# Calculated band gaps of crystals of two elements

Calculations with MS2 in GPAW gave the band gaps of 8 crystals of two elements, which are collected in this table. The geometries used here came from an earlier relaxation with r2SCAN+rVV10. Unlike the other columns, the mean atomic mass followed directly from the chemical formula.

```
crystal  structure  mean atomic mass (u)  band gap (eV)
BN        P6_3/mmc                 12.41            4.6
GeH          P-3m1                 36.82            1.5
CoCl2     fluorite                 43.28            1.9
CoCl2    CdI2 type                 43.28            1.7
CoCl2         R-3m                 43.28            1.7
GeS           Pnma                 52.34            1.3
MoSe2     P6_3/mmc                 84.63            1.0
MoTe2     P6_3/mmc                117.05            0.8
```

Crystals with a higher mean atomic mass mostly had a smaller band gap. The tendency did not hold for CoCl2 (fluorite) and GeH. CoCl2 (fluorite) had a mean atomic mass of 43.28 u and a band gap of 1.9 eV, while GeH had 36.82 u and 1.5 eV, so the higher mean atomic mass came with the larger band gap. Of the crystals in the table, BN had the largest band gap, at 4.6 eV, and MoTe2 the smallest, at 0.8 eV.